**Table of crystals that contain tin with their minimum direct gaps**

The table lists the minimum direct gaps of 9 crystals that contain tin, calculated with LDA in SIESTA 5.4.2. We use crystal structures that PBE+D3(BJ) relaxed beforehand. The calculations do not produce the mean atomic mass. It follows from the formula.

```
crystal,structure,minimum direct gap (eV),mean atomic mass (u)
SnSe2,CdI2 type,0.5,92.22
Pt2Sn2SeS7,P3m1,1.2,77.58
SnSeS,P2_1/m,0.7,76.58
HfSn2SeS5,Cm,0.6,72.80
ZrSnSe2S2,P3m1,1.2,72.00
TiSn3Se3S5,P3m1,0.2,66.77
Sn3SeS5,R3,1.1,66.16
Hf2TiSnS8,Cm,0.5,65.00
CaZnSn2O4,P4mm,1.8,50.86
```

In this table, the mean atomic mass and the minimum direct gap show no clear relation. The minimum direct gap ranges from 0.2 eV for TiSn3Se3S5 to 1.8 eV for CaZnSn2O4.

Some of these crystals exist only on paper, and calculations like these cannot show whether all of them can be made.